Crystals of three elements: mean nearest-neighbour distance, effective electron mass and minimum direct gap

Using WC as implemented in SIESTA, the mean nearest-neighbour distance, effective electron mass and minimum direct gap of 8 crystals of three elements were calculated. The results are shown below. The mean atomic mass is taken from the formula of each crystal, not from the calculations.

```json
[
  {"crystal": "Cd5SeS4", "structure": "Cm", "mean nearest-neighbour distance (Å)": 2.54, "electron mass (mₑ)": 0.103, "minimum direct gap (eV)": 0.968, "mean atomic mass (u)": 76.93},
  {"crystal": "MgZn2Se3", "structure": "Imm2", "mean nearest-neighbour distance (Å)": 2.48, "electron mass (mₑ)": 0.127, "minimum direct gap (eV)": 1.692, "mean atomic mass (u)": 65.33},
  {"crystal": "GeSnO4", "structure": "P2/c", "mean nearest-neighbour distance (Å)": 1.93, "electron mass (mₑ)": 0.162, "minimum direct gap (eV)": 1.004, "mean atomic mass (u)": 42.56},
  {"crystal": "Cs2BrCl", "structure": "Heusler", "mean nearest-neighbour distance (Å)": 3.59, "electron mass (mₑ)": 0.319, "minimum direct gap (eV)": 4.926, "mean atomic mass (u)": 95.29},
  {"crystal": "KLaSe2", "structure": "R-3m", "mean nearest-neighbour distance (Å)": 3.09, "electron mass (mₑ)": 0.585, "minimum direct gap (eV)": 2.512, "mean atomic mass (u)": 83.99},
  {"crystal": "CdSiO3", "structure": "R32", "mean nearest-neighbour distance (Å)": 1.90, "electron mass (mₑ)": 0.251, "minimum direct gap (eV)": 2.105, "mean atomic mass (u)": 37.70},
  {"crystal": "ZrRuTe", "structure": "half-Heusler", "mean nearest-neighbour distance (Å)": 2.73, "electron mass (mₑ)": 0.371, "minimum direct gap (eV)": 1.153, "mean atomic mass (u)": 106.63},
  {"crystal": "MgGeN2", "structure": "I-42d", "mean nearest-neighbour distance (Å)": 1.94, "electron mass (mₑ)": 0.222, "minimum direct gap (eV)": 2.460, "mean atomic mass (u)": 31.24}
]
```

At 3.59 Å, the mean nearest-neighbour distance of Cs2BrCl is the largest listed here. The smallest value, 1.90 Å, is that of CdSiO3. Crystals with a larger mean nearest-neighbour distance mostly also have a higher mean atomic mass. Not every pair follows the pattern. For Cs2BrCl and ZrRuTe, the mean nearest-neighbour distances are 3.59 Å and 2.73 Å, so Cs2BrCl has the larger mean nearest-neighbour distance, yet the mean atomic masses are 95.29 u and 106.63 u, and the mean atomic mass of Cs2BrCl is the lower one.